The table lists the minimum direct gaps of 6 crystals of two elements, calculated with PBEsol+D3(BJ) in GPAW 26.7.0. All structures were relaxed with HSE06 before these calculations. The formula alone fixes the mean atomic mass, so it is not a calculated result.

| crystal | structure | mean atomic mass (u) | minimum direct gap (eV) |
|---|---|---|---|
| In2O3 | R-3c | 56 | 1.188 |
| SrS2 | Immm | 51 | 1.491 |
| SnO2 | rutile | 50 | 0.853 |
| SnO2 | Fd-3m | 50 | 2.021 |
| ZnS | wurtzite | 49 | 1.980 |
| SrO2 | I4/mmm | 40 | 2.751 |

The table shows a tendency for the minimum direct gap to decrease as the mean atomic mass increases. Compare SrS2 with SnO2 (rutile): SrS2 has the higher mean atomic mass (51 u versus 50 u) but the larger minimum direct gap (1.491 eV versus 0.853 eV).